# Substitution energy, change in volume per atom and distance to the site's neighbours of point defects in crystals that contain aluminium

Listed are 17 point defects in crystals that contain aluminium with their substitution energy, change in volume per atom and distance to the site's neighbours, as calculated with PBEsol in VASP 6.6.1.

```
crystal      crystal structure                                                             defect  substitution energy (eV)  change in volume (%)  mean distance to neighbours (Å)
Al6AsP5                     Cm                                         Si-doped, cell of 36 atoms                     2.630                  0.74                            2.422
CrAlB3                      Cm                                          C-doped, cell of 30 atoms                     1.360                 -0.84                            1.729
TiAl3                   I4/mmm                                         Hf-doped, cell of 36 atoms                     0.123                  1.03                            2.850
Al2CoAg                 P4/mmm  Au-doped, −3% biaxial strain in the (001) plane, cell of 32 atoms                    -0.494                 -0.13                            2.819
ScAlIn2O6                   R3                                         Ti-doped, cell of 40 atoms                     1.888                 -0.07                            2.019
AlGaCu2O4                P-3m1                                         Pb-doped, cell of 32 atoms                     5.081                  5.99                            2.214
AlH6ClO4                  C2/c                                         Se-doped, cell of 48 atoms                     3.256                  1.21                            2.271
YSc3AlN5                    Cm                                          O-doped, cell of 30 atoms                    -3.163                 -0.53                            2.304
AlAgO2                P6_3/mmc                                         Cd-doped, cell of 32 atoms                     7.535                  4.16                            2.145
YScAl2N4                  P2/m                                         Sn-doped, cell of 32 atoms                     5.178                  0.16                            2.239
ScAl                 CsCl type                                         Ti-doped, cell of 32 atoms                     0.611                 -1.09                            2.832
Ti2Al2RhRu3             P4/mmm                                         Pd-doped, cell of 32 atoms                     0.501                  0.41                            2.841
Al2SbP                     R3m                                         Si-doped, cell of 28 atoms                     0.621                 -2.17                            2.409
ScAlO3                    Pnma                                         Ga-doped, cell of 40 atoms                     4.759                 -0.42                            2.291
Zr4AlPb                  P-6m2                                         Hf-doped, cell of 36 atoms                     0.281                 -0.13                            3.082
Al2Cu                CdI2 type                                         Co-doped, cell of 27 atoms                    -0.318                 -1.40                            2.657
Sc2Al                 P6_3/mmc                                         Si-doped, cell of 36 atoms                    -0.730                 -0.93                            3.012
```

- A higher substitution energy generally goes with a smaller distance to the site's neighbours in this set.
- One exception is Pd-doped Ti2Al2RhRu3 compared with O-doped YSc3AlN5: its substitution energy is higher (0.501 eV against -3.163 eV), but its distance to the site's neighbours is larger (2.841 Å against 2.304 Å).
- The distance to the site's neighbours is largest for Hf-doped Zr4AlPb, at 3.082 Å, and smallest for C-doped CrAlB3, at 1.729 Å.

The defects are neutral, and their energies are for atoms exchanged with the pure elements.